Crystals of space group P2_1/c: calculated density and volume per atom

The following table reports calculated values of the density and volume per atom for 13 crystals of space group P2_1/c, obtained at the HSE06+D3 level in VASP. Only the mean atomic mass is independent of the calculations, being determined by the formula alone.

```
crystal  density (g/cm³)  volume per atom (Å³)  mean atomic mass (u)
H2C4SN              1.65                 12.10                    12
TeH4CN2             2.38                 14.96                    21
H2C4NO              1.54                 10.79                    10
C5Br4               3.06                 22.86                    42
SiH3F               1.22                 13.64                    10
TeH3C4              2.64                 14.03                    22
SN                  2.10                 18.22                    23
H4CSN2              1.33                 11.88                    10
ZnH6C2              1.76                  9.99                    11
HC5SIO              2.52                 17.26                    26
P2Se3               3.72                 26.69                    60
HC2                 1.43                  9.70                     8
P2S3                2.19                 24.00                    32
```

The data suggest that the mean atomic mass is generally higher in crystals whose volume per atom is larger. One pair that goes against it is SiH3F and ZnH6C2. Although SiH3F has the larger volume per atom, 13.64 Å³ compared with 9.99 Å³, its mean atomic mass of 10 u is lower than the 11 u of ZnH6C2. The volume per atom spans the range from 9.70 Å³ for HC2 to 26.69 Å³ for P2Se3.

Calculations of this kind do not show whether all of these crystals can be made, and some of them exist only on paper.